For this exercise we computed the band gaps of 10 crystals that contain lithium with HSE06@PBE, using GPAW, and collected the results in the following table. The crystal structures used here had been relaxed beforehand with PBEsol. Only the mean atomic mass stands apart here, as it is obtained from the formula and not from the calculations.

| crystal | mean atomic mass (u) | band gap (eV) |
|---|---|---|
| CaLi2SiO4 (I-42m) | 18.3 | 7.250 |
| LiTlGeF6 (F-43m) | 44.2 | 5.655 |
| LiTaO3 (R3c) | 47.2 | 5.653 |
| NaLi5S3 (Imm2) | 17.1 | 4.401 |
| RbLiTaNbO6 (R3m) | 46.2 | 4.253 |
| LiAgSb2F12 (R-3m) | 36.6 | 3.830 |
| LiYS2 (R-3m) | 40.0 | 2.890 |
| Li2HgI4 (P-42m) | 103.2 | 2.546 |
| NaLi2P (Heusler) | 17.0 | 2.144 |
| LiInSe2 (R-3m) | 69.9 | 1.529 |

Of all the crystals here, CaLi2SiO4 has the largest band gap (7.250 eV), while LiInSe2 has the smallest (1.529 eV). A plot of the mean atomic mass against the band gap would show the points scattered without a clear trend. Averaged over the 3 crystals that contain oxygen, the band gap comes to 5.719 eV, compared with 3.285 eV for the rest of the table.